Crystals that contain carbon: elastic constant C11 and bulk modulus

For 8 crystals that contain carbon we calculated the elastic constant C11 and bulk modulus with SevenNet-0 in SevenNet, and the table collects those values.

| crystal | structure | C11 (GPa) | bulk modulus (GPa) |
|---|---|---|---|
| RbAuC2N2 | R-3 | 10.37 | 8.3 |
| Sr6TeCN2 | P4/mmm | 80.66 | 40.6 |
| TaSiC2 | P6_3mc | 306.05 | 198.0 |
| Zr2CO | P6_3/mmc | 321.85 | 195.1 |
| TiMoCN | R3m | 346.83 | 260.0 |
| Zr2HfCN2 | I4mm | 388.63 | 242.1 |
| HfTa2C3 | P-3m1 | 451.49 | 293.1 |
| TaWCN | P-6m2 | 486.00 | 329.9 |

- The bulk modulus spans from 8.3 GPa for RbAuC2N2 up to 329.9 GPa for TaWCN.
- There's a tendency here. Where the bulk modulus is higher, the elastic constant C11 is usually higher as well.
- If you compare TaSiC2 with Zr2CO, it goes against the trend. TaSiC2 has the higher bulk modulus (198.0 GPa against 195.1 GPa), and still its elastic constant C11 (306.05 GPa) is lower than that of Zr2CO (321.85 GPa).
- Take the 3 crystals that contain tantalum. Their mean bulk modulus is 273.7 GPa. For the remaining crystals it's 149.2 GPa.